# Crystals that contain sulfur: band gap and effective hole mass

For 9 crystals that contain sulfur, the band gap and effective hole mass shown below come from calculations with r2SCAN, run in the unnamed code. These values rest on structures that had already been relaxed with a different method, PBE+D3(BJ). Unlike the other columns, the mean atomic mass needs no calculation, since the formula alone fixes it.

| crystal | structure | mean atomic mass (u) | band gap (eV) | hole mass (mₑ) |
|---|---|---|---|---|
| SiS2 | Ibam | 30.74 | 3.0 | 1.45 |
| SiSeS | Pban | 46.37 | 2.2 | 1.20 |
| SiSeS | Pbam | 46.37 | 2.3 | 1.23 |
| Mo3Se2S4 | Cm | 63.78 | 0.8 | 0.72 |
| W3MoS4O4 | Cm | 69.98 | 0.8 | 0.53 |
| W3MoS8 | Imm2 | 75.33 | 0.9 | 0.63 |
| WS2 | P6_3/mmc | 82.65 | 1.0 | 0.60 |
| In2SeS | P-6m2 | 85.17 | 0.9 | 0.25 |
| Hf2Se3S | C2/m | 104.33 | 0.7 | 0.34 |

Looking at effective hole mass alone, SiS2 leads with 1.45 mₑ, and In2SeS trails with 0.25 mₑ. By and large, the larger the effective hole mass, the lower the mean atomic mass. W3MoS8 and W3MoS4O4 go against this tendency. W3MoS8 has the larger effective hole mass (0.63 mₑ against 0.53 mₑ), yet its mean atomic mass is higher than that of W3MoS4O4: 75.33 u compared with 69.98 u. For effective hole mass, the 3 crystals that contain silicon average 1.29 mₑ, against 0.51 mₑ for the others.